## Computed electron affinity and minimum direct gap of selected films that contain tellurium

For 8 films that contain tellurium, we calculated the electron affinity and minimum direct gap with PBE+D3, using CP2K 2026.2, and collect the results in the following table. The crystal structures used here had been relaxed beforehand with PBEsol.

| crystal | crystal structure | film | electron affinity (eV) | minimum direct gap (eV) |
|---|---|---|---|---|
| Cd2TeSe(11-20) | R3m | 6.7 Å | 3.87 | 1.5 |
| CdHgTeSe(11-20) | R3m | 4.5 Å | 3.59 | 1.7 |
| HgTe(100) | zinc blende | 4.6 Å | 3.28 | 1.7 |
| Zn3Cd2Te2S3(11-20) | R3m | 4.1 Å | 3.20 | 2.6 |
| Zn2Cd2TeSe3(010) | Cm | 4.2 Å | 3.36 | 2.5 |
| Mg2Zn2TeSe3(11-20) | – | 8 Å, Te at the surface | 3.60 | 2.2 |
| ZnHg2Te2S(010) | Imm2 | 8.8 Å | 4.07 | 0.6 |
| Hg6Te5Se(010) | Cm | 13.7 Å | 4.49 | 0.3 |

Looking down the table, one sees that the electron affinity mostly runs opposite to the minimum direct gap: crystals with a larger minimum direct gap usually have a smaller electron affinity. Mg2Zn2TeSe3(11-20) is an exception to this trend: its minimum direct gap is larger than that of HgTe(100) (2.2 eV against 1.7 eV), yet its electron affinity is larger (3.60 eV against 3.28 eV). Among the crystals in the table, Zn3Cd2Te2S3(11-20) has the largest minimum direct gap (2.6 eV) and Hg6Te5Se(010) has the smallest minimum direct gap (0.3 eV). For the 4 crystals that contain mercury, the mean minimum direct gap comes to 1.1 eV. The other crystals give a mean of 2.2 eV.